This table gives calculated values of the density, volume per atom and band gap for 10 crystals that contain lithium. All calculations were carried out with RPBE+D3 in VASP.

```json
[
  {"crystal": "LiF", "structure": "rock salt", "density (g/cm³)": 2.56, "volume per atom (Å³)": 8.4, "band gap (eV)": 9.0},
  {"crystal": "LiCl", "structure": "rock salt", "density (g/cm³)": 2.05, "volume per atom (Å³)": 17.1, "band gap (eV)": 6.5},
  {"crystal": "LiCl", "structure": "NiAs type", "density (g/cm³)": 2.04, "volume per atom (Å³)": 17.2, "band gap (eV)": 6.4},
  {"crystal": "LiBr", "structure": "rock salt", "density (g/cm³)": 3.46, "volume per atom (Å³)": 20.8, "band gap (eV)": 5.2},
  {"crystal": "LiBr", "structure": "NiAs type", "density (g/cm³)": 3.43, "volume per atom (Å³)": 21.0, "band gap (eV)": 5.0},
  {"crystal": "LiI", "structure": "NiAs type", "density (g/cm³)": 4.10, "volume per atom (Å³)": 27.1, "band gap (eV)": 4.4},
  {"crystal": "Li2Se", "structure": "antifluorite", "density (g/cm³)": 2.98, "volume per atom (Å³)": 17.3, "band gap (eV)": 3.1},
  {"crystal": "KLiH2Se2", "structure": "P-4m2", "density (g/cm³)": 2.50, "volume per atom (Å³)": 22.8, "band gap (eV)": 2.3},
  {"crystal": "Li3Sb", "structure": "P6_3/mmc", "density (g/cm³)": 3.10, "volume per atom (Å³)": 19.1, "band gap (eV)": 0.5},
  {"crystal": "LiMgBi", "structure": "P4/nmm", "density (g/cm³)": 5.77, "volume per atom (Å³)": 23.0, "band gap (eV)": 0.0}
]
```

There is a general tendency for the volume per atom to rise with the density: a higher density mostly goes with a larger volume per atom. Li3Sb and KLiH2Se2 go against this tendency. The density is higher for Li3Sb (3.10 g/cm³) than for KLiH2Se2 (2.50 g/cm³), whereas the volume per atom of Li3Sb, 19.1 Å³, is smaller than that of KLiH2Se2, 22.8 Å³.

The density of a crystal is its mean atomic mass divided by its volume per atom. With the mass in u and the volume in Å³, multiplying by 1.6605 gives the density in g/cm³. The series LiF 8.4 Å³, LiCl (rock salt) 17.1 Å³, LiBr (rock salt) 20.8 Å³ differs in one element only, taken successively down its group. Along it, the volume per atom rises each time.